### Films with (001) faces that contain selenium: calculated surface energy and mean nearest-neighbour distance

The table lists the surface energy and mean nearest-neighbour distance of 15 films with (001) faces that contain selenium. All values were calculated with PET-OMat-S in UPET 0.3.1.

\begin{tabular}{lrrrr}
\hline
crystal & crystal structure & film & surface energy (J/m²) & mean nearest-neighbour distance (Å) \\
\hline
Pd4Se(001) & P-42\_1c & 11.3 Å & 1.059 & 2.470 \\
TaSeN(001) & P2\_1/c & 8.4 Å & 0.938 & 2.153 \\
TiSe(001) & Pnma & 9.3 Å & 0.825 & 2.514 \\
Co3Se4(001) & C2/m & 5.4 Å & 0.691 & 2.233 \\
FeCo2Se4(001) & C2/m & 5.4 Å & 0.573 & 2.261 \\
MnSe2(001) & Pa-3 & 8.7 Å & 0.557 & 2.397 \\
Pb3TeSe2(001) & Immm & 6.6 Å & 0.535 & 3.112 \\
NiAsSe(001) & P2\_13 & 11.8 Å & 0.442 & 2.384 \\
Pb2TeSe(001) & C2/m & 14.5 Å & 0.253 & 3.009 \\
CdSe(001) & rock salt & 8.6 Å & 0.243 & 2.821 \\
BaAg2SnSe4(001) & I222 & 4.3 Å & 0.217 & 2.644 \\
CdSe2(001) & Pa-3 & 10.1 Å & 0.169 & 2.524 \\
RbBSe3(001) & P2\_1/c & 5.9 Å & 0.155 & 2.301 \\
PbSeO3(001) & P2\_1/m & 6.4 Å & 0.086 & 1.883 \\
SnSe(001) & rock salt & 12.0 Å & 0.064 & 2.773 \\
\hline
\end{tabular}

The surface energy ranges from 0.064 J/m² for SnSe(001) to 1.059 J/m² for Pd4Se(001). The surface energy varies without a clear dependence on the mean nearest-neighbour distance. With 2.261 Å and 2.301 Å, the mean nearest-neighbour distances of FeCo2Se4(001) and RbBSe3(001) are close. Their surface energies of 0.573 J/m² and 0.155 J/m² are not.